# Results for crystals of space group P2_1 that contain oxygen: band gap on the k-point mesh and maximum atomic spin moment

The table below gives the band gap on the k-point mesh and maximum atomic spin moment of 8 crystals of space group P2_1 that contain oxygen, as calculated with r2SCAN in VASP. Before these calculations, the structures were relaxed with PBE+U. A gap below 0.1 eV counts as zero. The column with the mean atomic mass is given by the formula alone and is not a calculated result.

```
crystal     gap on the k-point mesh (eV)  mean atomic mass (u)  max. spin moment of an atom (μB)
TaVBi3O9                             0.8                 71.63                               1.0
NbCrBi3O9                            0.4                 65.42                               2.1
FeI2O6                               0.7                 45.07                               3.6
Sr2Ni2GeO7                           1.2                 39.77                               1.9
Ba2Al3NiO8                           1.7                 38.74                               2.0
Sr2Al3NiO8                           1.7                 31.63                               2.0
NaCrAs2O7                            2.3                 30.62                               2.9
Ca2Al3NiO8                           1.6                 24.84                               2.0
```

When the crystals are compared by mean atomic mass and by maximum atomic spin moment, no clear connection between the two is found. Of all crystals listed, FeI2O6 has the largest maximum atomic spin moment, at 3.6 μB, and TaVBi3O9 the smallest, at 1.0 μB. Some of the crystals here exist only on paper, and calculations of this kind cannot show whether all of them can be made.